For 7 point defects in crystals that contain carbon, the table gives the maximum atomic spin moment and gap between filled and empty levels as calculated with r2SCAN+rVV10. The calculations were run in the unnamed code.

```
crystal   crystal structure                                     defect  max. spin moment of an atom (μB)  gap between filled and empty levels (eV)
KSrCO3F               P-6m2                  P-doped, cell of 42 atoms                              0.18                                      1.31
CaCO3                  R-3c                  F-doped, cell of 40 atoms                              0.27                                      1.09
Al4SeC2S                I-4                 Sb-doped, cell of 64 atoms                              0.25                                      0.20
KCSN                   Pbcm                  O-doped, cell of 32 atoms                              0.16                                      1.79
Y2CN2O2            P6_3/mmc                  B-doped, cell of 42 atoms                              0.20                                      0.00
C                  P6_3/mmc  C vacancy (site 2 of 2), cell of 47 atoms                              0.25                                      0.00
ZnCN2                 I-42d                 Se-doped, cell of 32 atoms                              0.17                                      1.25
```

The maximum atomic spin moment mostly runs against the gap between filled and empty levels, so that a larger gap between filled and empty levels tends to come with a smaller maximum atomic spin moment. B-doped Y2CN2O2 and F-doped CaCO3 are one counterexample. The gap between filled and empty levels of F-doped CaCO3 (1.09 eV) is larger than that of B-doped Y2CN2O2 (0.00 eV), but the maximum atomic spin moment of F-doped CaCO3 (0.27 μB) is larger than that of B-doped Y2CN2O2 (0.20 μB).